We start from a table of 8 crystals of space group Pm that contain oxygen. The columns give the minimum direct gap, mean nearest-neighbour distance and density, which were obtained from PBEsol calculations run in GPAW.

```
crystal,minimum direct gap (eV),mean nearest-neighbour distance (Å),density (g/cm³)
Hf2SiSnO8,2.8,1.9522,7.760
Mg2ZnCdO4,1.4,1.9907,4.693
Na2PNO6,3.1,1.5603,2.235
HfTi2Pb3O9,2.2,2.0255,8.802
SiGe2SnO8,1.7,1.8701,5.983
SiGeSn2O8,1.5,1.9036,6.224
CdSnH2O4,1.1,1.4230,6.152
BaCaTi2O6,2.3,2.0261,5.044
```

Reading down the minimum direct gap column, Na2PNO6 has the largest value at 3.1 eV, and CdSnH2O4 has the smallest at 1.1 eV. Plotting mean nearest-neighbour distance against minimum direct gap for this table would show a scatter without a clear trend.